This table covers 7 crystals that contain silicon. Listed are refractive index at 193 nm, extinction coefficient at 589 nm and refractive index at 589 nm, calculated at the LDA level with GPAW. The mean atomic mass needs no calculation. It is fixed by the formula.

| crystal | refractive index at 193 nm | extinction coefficient at 589 nm | mean atomic mass (u) | refractive index at 589 nm |
|---|---|---|---|---|
| SiSe2 (CdI2 type) | 1.9 | 0.6 | 62 | 3.69 |
| RuSi2 (P4/mmm) | 2.3 | 1.3 | 52 | 3.62 |
| FeRuSi4 (P4/mmm) | 2.4 | 1.8 | 45 | 3.87 |
| FeSi2 (P4/mmm) | 2.4 | 2.0 | 37 | 3.97 |
| Sr2SiGeO6 (P4/mmm) | 2.4 | 0.0 | 37 | 2.19 |
| SrSiO3 (cubic perovskite) | 2.3 | 0.0 | 33 | 2.02 |
| SiC (P3m1) | 4.0 | 0.0 | 20 | 2.80 |

Crystals with a higher refractive index at 589 nm mostly have a higher extinction coefficient at 589 nm as well. SiSe2 and RuSi2 run against this tendency. SiSe2 has the higher refractive index at 589 nm, 3.69 against 3.62, yet its extinction coefficient at 589 nm is lower: 0.6 against 1.3. Refractive index at 589 nm is highest for FeSi2 (3.97) and lowest for SrSiO3 (2.02).